This page gives calculated density of states near the Fermi level and work function for 7 films with (010) faces. The calculations were done in GPAW 26.7.0 at the PBE+D3(BJ) level. All geometries were relaxed with PBEsol beforehand.

| crystal | crystal structure | film | DOS within 0.2 eV of the Fermi level (states/eV per atom) | work function (eV) |
|---|---|---|---|---|
| AgAu2(010) | Immm | 10.2 Å | 0.254 | 4.706 |
| CuAg2Sb(010) | Pmn2_1 | 10.3 Å | 0.289 | 4.447 |
| MgIn2Sb(010) | Cm | 8.2 Å | 0.371 | 3.899 |
| Ag3O4(010) | P2_1/c | 9.2 Å | 0.601 | 6.101 |
| AlInBi2(010) | Amm2 | 9.1 Å | 0.630 | 4.168 |
| CsRb(010) | – | 13 Å, Cs at the surface | 1.055 | 2.188 |
| CsRb3Ba2(010) | – | 13 Å, Ba at the surface | 1.574 | 2.359 |

On the whole, the work function and the density of states near the Fermi level move in opposite directions: a larger work function tends to come with a lower density of states near the Fermi level. Ag3O4(010) and CuAg2Sb(010) go the other way. Although the work function of Ag3O4(010) (6.101 eV) is larger than that of CuAg2Sb(010) (4.447 eV), the density of states near the Fermi level of Ag3O4(010) (0.601 states/eV per atom) is higher than that of CuAg2Sb(010) (0.289 states/eV per atom). In terms of work function, CsRb(010) sits at the low end with 2.188 eV and Ag3O4(010) at the high end with 6.101 eV.